Calculations with UPET at the PET-OMAD-S level furnish the volumes per atom of the 12 crystals that contain ruthenium collected in the following table. Unlike the other columns, the mean atomic mass is fixed by the formula alone and was not calculated.

| crystal | structure | mean atomic mass (u) | volume per atom (Å³) |
|---|---|---|---|
| IrRu | R-3m | 146.6 | 13.70 |
| TaRu | P4/mmm | 141.0 | 15.46 |
| Hf2NiRu | P4/mmm | 129.2 | 16.11 |
| PdRu | R-3m | 103.7 | 13.90 |
| RuMo | WC type | 98.5 | 14.29 |
| GaRu3Ge2 | P6_3/mmc | 86.4 | 16.35 |
| AlRu2Ge | P4/mmm | 75.4 | 13.17 |
| ZrRuP | P-62m | 74.4 | 14.90 |
| Ba3ZrRu2O9 | P6_3/mmc | 56.6 | 13.63 |
| Al2CuRu | Cmme | 54.6 | 13.06 |
| La2AlRuO6 | P4/mmm | 50.2 | 11.56 |
| Co2Ni2RuSi10 | R3m | 41.1 | 13.12 |

The volume per atom is largest for GaRu3Ge2, with 16.35 Å³, and smallest for La2AlRuO6, with 11.56 Å³. On the whole, crystals with a larger volume per atom also have a higher mean atomic mass, though the tendency is not without exceptions.

Compare GaRu3Ge2 with IrRu: the volume per atom is larger for GaRu3Ge2 (16.35 Å³, against 13.70 Å³), whereas the mean atomic mass is lower (86.4 u, against 146.6 u). If one separates the 3 crystals that contain aluminium from the others, the mean volume per atom is 12.60 Å³ in the first group and 14.61 Å³ in the second.